Calculated density of states near the Fermi level and maximum shift of a host atom of point defects in crystals that contain indium

Here we look at 11 point defects in crystals that contain indium. For each one, PBEsol calculations in GPAW gave the density of states near the Fermi level and maximum shift of a host atom shown in the table.

```
crystal      crystal structure                                                       defect  DOS within 0.4 eV of the Fermi level (states/eV per atom)  max. shift of a host atom (Å)
Li2InAg                  F-43m  Ag-on-Li antisite (next to 4 Ag and 4 Li), cell of 32 atoms                                                        0.3                          0.032
MgIn2                   I4/mmm                                 Mg vacancy, cell of 26 atoms                                                        0.4                          0.051
In2Au             antifluorite                            Au interstitial, cell of 25 atoms                                                        0.3                          0.070
Li3GaIn                    R3m                          In-on-Ga antisite, cell of 35 atoms                                                        0.2                          0.092
KGa2In2                 I4/mmm                          Ga-on-In antisite, cell of 25 atoms                                                        0.3                          0.110
Sc3In               Cu3Au type                                 Sc vacancy, cell of 31 atoms                                                        1.4                          0.117
GaIn2Te3                 P-3m1                                 In vacancy, cell of 23 atoms                                                        0.4                          0.129
InP                  rock salt                           In-on-P antisite, cell of 32 atoms                                                        0.4                          0.175
Ga2InAu2              P6_3/mmc                                 Au vacancy, cell of 29 atoms                                                        0.4                          0.276
LaLu2Ga4In5               Pmm2            La-on-In antisite (site 5 of 5), cell of 24 atoms                                                        0.5                          0.307
GaIn2Se4                     –           Se vacancy (next to 1 Ga), sheet, cell of 27 atoms                                                        0.2                          1.378
```

The maximum shift of a host atom ranges from 0.032 Å for the Ag-on-Li antisite in Li2InAg up to 1.378 Å for the Se vacancy in GaIn2Se4. Compare the maximum shift of a host atom and density of states near the Fermi level columns: no clear pattern links them.